Crystals of space group P6_3/m: formation energy and band gap

For 6 crystals of space group P6_3/m, the formation energy and band gap were calculated with LDA. The calculations were run in GPAW, and the results are collected in the table. The mean atomic mass is not a calculated result but follows from the formula.

```
crystal,formation energy (eV/atom),mean atomic mass (u),band gap (eV)
YH3O3,-2.269,20.0,3.9
Sn3N4,0.022,58.9,0.2
AgW3S3,-0.347,107.9,0.0
AgMo3S3,-0.544,70.3,0.0
Si3N4,-1.405,20.0,4.2
AgRu3S3,-0.163,72.5,0.0
```

The mean band gap is 0.0 eV for the 3 crystals that contain sulfur and 2.8 eV for all others. A tendency can be seen for the band gap to be smaller in crystals whose mean atomic mass is higher.